### Films that contain hafnium: density of states near the Fermi level and work function

The table below lists the density of states near the Fermi level and work function of 7 films that contain hafnium, calculated with PBE+rVV10L in VASP 6.6.1. Before these calculations, all structures had already been relaxed with PBE.

| crystal | crystal structure | film | DOS within 0.2 eV of the Fermi level (states/eV per atom) | work function (eV) |
|---|---|---|---|---|
| ZrHf2CN2(001) | I4/mmm | 6.9 Å | 0.3 | 2.6 |
| HfN(001) | rock salt | 9.1 Å | 0.5 | 2.6 |
| Hf2TiCN2(010) | Imm2 | 6.8 Å | 0.3 | 2.9 |
| HfTiN(100) | Pmn2_1 | 4.7 Å | 1.0 | 3.6 |
| Hf2Ti3N5(110) | – | 8 Å, Hf at the surface | 0.5 | 3.8 |
| Hf3Sb(0001) | P6_3/mmc | 5.1 Å | 1.2 | 4.1 |
| HfTiMo2Si4(100) | – | 8 Å, Hf at the surface | 0.6 | 4.1 |

On the whole, the work function tended to be larger where the density of states near the Fermi level was higher. Comparing HfN(001) with Hf2TiCN2(010) gave an exception. HfN(001) had a higher density of states near the Fermi level, 0.5 states/eV per atom against 0.3 states/eV per atom, and still a work function that was smaller, 2.6 eV against 2.9 eV.